Computed band gaps across crystals that contain zirconium

The table lists the band gaps of 9 crystals that contain zirconium, calculated with revTPSS in VASP. All calculations use structures previously relaxed with PBE. Unlike the other columns, the mean atomic mass follows directly from the formula.

```
crystal     structure  mean atomic mass (u)  band gap (eV)
ZrGeO4          I-4m2                    38          2.995
ZrMoSi4            P2                    50          0.000
Zr6HfGeO16         C2                    44          4.204
ZrTi2Pb3O9       Pmm2                    64          2.247
ZrHf3C4          R-3m                    84          0.000
Ba2Zr2N3F3       P4mm                    56          0.000
Zr2HfCN2         P3m1                    67          0.000
ZrO2           P2_1/c                    41          3.709
ZrTiGe2O8          P2                    34          2.699
```

In most pairs, the crystal with the larger band gap has the lower mean atomic mass. Zr6HfGeO16 and ZrTiGe2O8 run against this tendency: Zr6HfGeO16 has the larger band gap (4.204 eV against 2.699 eV), yet its mean atomic mass is higher, 44 u against 34 u. The comparison of ZrTi2Pb3O9 with ZrMoSi4 gives one more exception. Although ZrTi2Pb3O9 has the larger band gap (2.247 eV against 0.000 eV), its mean atomic mass is higher than that of ZrMoSi4 (64 u against 50 u). Of the crystals listed, 5 contain oxygen. Their mean band gap is 3.171 eV, while that of the others is 0.000 eV.